# Computed minimum direct gap, density and mean nearest-neighbour distance for a set of crystals of three elements

Using Quantum ESPRESSO 7.5 with LDA, we calculated the minimum direct gap, density and mean nearest-neighbour distance of 10 crystals of three elements. The table summarizes the values. Unlike the other columns, the mean atomic mass comes from the formula alone, not from the calculations.

```
crystal          structure  minimum direct gap (eV)  density (g/cm³)  mean nearest-neighbour distance (Å)  mean atomic mass (u)
MgGeP2               I-42d                     1.25            3.082                                 2.36                 39.72
Zn6SeS5               P3m1                     1.61            4.593                                 2.30                 52.63
CdPbS2                 R3m                     1.67            5.658                                 2.57                 95.93
Al6As5P               P3m1                     1.96            3.574                                 2.42                 47.29
Hf3Si3N8              Imm2                     2.06            8.008                                 1.86                 52.27
CsSrH3    cubic perovskite                     2.30            3.529                                 2.56                 44.71
ZrTiO4               I-4m2                     2.55            4.505                                 1.96                 33.85
Mg3NF3               Pm-3m                     3.85            3.326                                 2.08                 20.56
Li2BiF5               I4/m                     4.06            4.683                                 1.91                 39.73
TiSi3O8                 C2                     4.65            2.183                                 1.63                 21.68
```

At the upper end of the density values is Hf3Si3N8, with 8.008 g/cm³. At the lower end is TiSi3O8, with 2.183 g/cm³. The density and the mean atomic mass mostly move in the same direction. A crystal with a higher density usually also has a higher mean atomic mass. Comparing ZrTiO4 with CsSrH3 shows an exception. The density of ZrTiO4 is higher (4.505 g/cm³ against 3.529 g/cm³), while its mean atomic mass is lower (33.85 u against 44.71 u). CsSrH3 is less dense than ZrTiO4 even though its atoms are heavier. The reason is that they take up more room, with a volume per atom of 21.0 Å³ against 12.5 Å³. Since density is mean atomic mass divided by volume per atom, the extra volume more than offsets the extra mass.